Calculations with PBEsol in Quantum ESPRESSO 7.5 give the mean nearest-neighbour distance and density of states near the Fermi level of the 10 films that contain cobalt listed here.

\begin{tabular}{lrrrr}
\hline
crystal & crystal structure & film & mean nearest-neighbour distance (Å) & DOS within 0.2 eV of the Fermi level (states/eV per atom) \\
\hline
FeCo2(001) & I4/mmm & 21.3 Å & 2.4370 & 1.030 \\
AlCoPt(100) & I4mm & 5.5 Å & 2.3865 & 0.892 \\
Ca3Co6Ge2As4(101) & – & 11 Å, Ge at the surface & 2.3614 & 0.824 \\
FeCo(010) & Cmmm & 4.0 Å & 2.3560 & 0.822 \\
HfCo2Si2(100) & I4/mmm & 5.5 Å & 2.3074 & 0.991 \\
VCoSi(100) & Pnma & 8.8 Å & 2.3057 & 0.794 \\
TiCoNiSi2(100) & I-4m2 & 5.4 Å & 2.2910 & 1.163 \\
CoSbS(100) & Pmn2\_1 & 9.0 Å & 2.2327 & 0.676 \\
Co2P(001) & Pnma & 9.8 Å & 2.1668 & 1.233 \\
MgCo2O3(001) & – & 12 Å, Mg at the surface & 2.0486 & 1.000 \\
\hline
\end{tabular}

The density of states near the Fermi level does not follow the mean nearest-neighbour distance in any clear way for these crystals. VCoSi(100) and TiCoNiSi2(100) have nearly the same mean nearest-neighbour distance (2.3057 Å and 2.2910 Å) but clearly different values of the density of states near the Fermi level: 0.794 states/eV per atom and 1.163 states/eV per atom. The density of states near the Fermi level ranges from 0.676 states/eV per atom for CoSbS(100) to 1.233 states/eV per atom for Co2P(001).